We calculated volume per atom, lattice parameter c, elastic constant C44 and Young's modulus for 6 crystals of space group P6_222 with r2SCAN. The unnamed code was used for all runs. The results are listed below.

```
crystal  volume per atom (Å³)   c (Å)  C44 (GPa)  Young's modulus (GPa)
WGe2                     15.1  6.7719      105.3                    274
MoSn2                    19.5  7.4495       77.3                    202
NbSi2                    14.6  6.5788      144.5                    358
VSi2                     12.5  6.3201      146.3                    379
NbPb2                    23.2  7.6237       43.9                    127
MoSi2                    13.3  6.5762      156.1                    396
```

Sorted by Young's modulus, the crystals fall in exactly the same order as sorted by elastic constant C44. The highest Young's modulus is found for MoSi2, with 396 GPa. The lowest is found for NbPb2, with 127 GPa.